**Films that contain yttrium and their calculated electron affinity, minimum direct gap and ionisation energy**

SCAN calculations with VASP were performed for 6 films that contain yttrium, and the resulting electron affinity, minimum direct gap and ionisation energy are given in the table. Prior to these calculations, all structures were relaxed with r2SCAN.

```
crystal       crystal structure    film  electron affinity (eV)  minimum direct gap (eV)  ionisation energy (eV)
YScN2(100)               P4/nmm  10.1 Å                   2.225                     1.01                     3.1
PaYO4(110)             I4_1/amd   7.5 Å                   1.840                     3.43                     5.2
KYS2(11-20)                R-3m   4.1 Å                   2.050                     3.53                     5.6
YN(001)               rock salt  17.2 Å                   2.790                     0.58                     3.4
YH2Cl(11-20)             P6/mmm  15.2 Å                   3.413                     1.39                     4.8
YNbO4(001)                 P2/c  10.5 Å                   3.606                     3.96                     7.5
```

The largest minimum direct gap is found for YNbO4(001) (3.96 eV), the smallest for YN(001) (0.58 eV). A broad positive correlation between ionisation energy and minimum direct gap is observed, with a higher ionisation energy mostly going together with a larger minimum direct gap. This tendency is not followed by YN(001) and YScN2(100). Although the ionisation energy of YN(001) is higher (3.4 eV against 3.1 eV), its minimum direct gap of 0.58 eV is smaller than the 1.01 eV of YScN2(100).